This table brings together 15 crystals that contain tantalum and reports their density of states near the Fermi level and volume per atom, which we compute with PBE in VASP 6.6.1.

| crystal | structure | DOS within 0.2 eV of the Fermi level (states/eV per atom) | volume per atom (Å³) |
|---|---|---|---|
| TiTaSi2Ge2 | F222 | 0.3 | 15.342 |
| Sr2TiTaO6 | P4/mmm | 0.2 | 12.919 |
| HfTaNb2N4 | P4mm | 0.4 | 11.016 |
| TiTaN | P4/nmm | 1.0 | 12.754 |
| HfTaN2 | P-3m1 | 0.4 | 11.486 |
| Ta2W2CN3 | P3m1 | 0.2 | 10.587 |
| TiTa2N3 | P-6 | 0.2 | 11.225 |
| TaPtRu2 | Heusler | 1.4 | 15.425 |
| TiTa | Cmmm | 1.8 | 17.667 |
| Ta2NbVSi4 | Pmmm | 0.5 | 15.210 |
| TaWMo2As4 | Pmm2 | 0.5 | 16.719 |
| LuTaS2 | R-3m | 0.7 | 17.542 |
| TaMo3 | Cu3Au type | 1.5 | 16.732 |
| Ta2Sn | P6_3/mmc | 0.8 | 19.206 |
| TaNbN2 | Pmma | 0.2 | 10.735 |

Crystals with a larger volume per atom tend to have a higher density of states near the Fermi level as well. Sr2TiTaO6 and HfTaNb2N4 run against this trend: Sr2TiTaO6 has the larger volume per atom (12.919 Å³ against 11.016 Å³), yet its density of states near the Fermi level is lower, 0.2 states/eV per atom against 0.4 states/eV per atom. The volume per atom hardly separates TiTa from LuTaS2, at 17.667 Å³ and 17.542 Å³, while the density of states near the Fermi level does, at 1.8 states/eV per atom and 0.7 states/eV per atom.